**Computed formation energy and volume per atom of crystals of space group Cmcm**

Here 10 crystals of space group Cmcm appear with their formation energy and volume per atom, each computed with PBE using CP2K. With PBE, volumes usually turn out slightly larger than measured, so the densities fall slightly short.

```
crystal      formation energy (eV/atom)  volume per atom (Å³)
MgTi2O5                           -2.95                  11.7
CdSO4                             -1.27                  14.0
NaClO4                            -0.41                  14.9
TiAl                              -0.36                  16.5
Hf3AlC                            -0.67                  17.4
HfGe2                             -0.49                  18.3
HfAl                              -0.42                  19.0
ZrAl                              -0.48                  19.9
Ga2Tl2Te3Se                       -0.43                  31.7
CsLaZnTe3                         -1.18                  40.8
```

The volume per atom peaks at 40.8 Å³ for CsLaZnTe3 and bottoms out at 11.7 Å³ for MgTi2O5. Knowing the formation energy tells us little about the volume per atom here. TiAl 16.5 Å³, ZrAl 19.9 Å³, HfAl 19.0 Å³: one element moves down its group, yet the volume per atom follows no single direction.